**Maximum atomic spin moment and density of states near the Fermi level of films with (001) faces: calculated values**

For 10 films with (001) faces, I calculated the maximum atomic spin moment and density of states near the Fermi level with PBE in SIESTA. The results are in the table below. The calculations used crystal structures that had previously been relaxed with PBEsol.

```
crystal,crystal structure,film,max. spin moment of an atom (μB),DOS within 0.2 eV of the Fermi level (states/eV per atom)
VO2(001),P4_2/mnm,5.6 Å,1.101,0.460
FeMoSi2(001),P2_1,14.0 Å,1.525,0.840
Co3Cu2(001),C2/m,11.8 Å,1.723,0.997
Sr2CrO4(001),I4/mmm,18.8 Å,1.728,0.384
Fe2C(001),Pnnm,5.6 Å,2.235,0.822
MgMnGe(001),P4/nmm,6.4 Å,2.257,0.578
MnFe2(001),Fmmm,11.9 Å,2.355,1.174
MnAl2ReSn2(001),P-4m2,12.2 Å,2.926,0.392
CrSb2(001),Pnnm,4.7 Å,3.904,0.457
MnSe(001),rock salt,10.5 Å,4.482,0.485
```

- In the table, MnSe(001) has the largest maximum atomic spin moment and VO2(001) the smallest maximum atomic spin moment, with values of 4.482 μB and 1.101 μB respectively.
- In this table, the maximum atomic spin moment and the density of states near the Fermi level do not appear to be related in any clear way.
- The 4 crystals that contain manganese have a mean maximum atomic spin moment of 3.005 μB, the others one of 2.036 μB.
- For Co3Cu2(001) and Sr2CrO4(001), the maximum atomic spin moment hardly differs (1.723 μB against 1.728 μB), while the density of states near the Fermi level differs clearly (0.997 states/eV per atom against 0.384 states/eV per atom).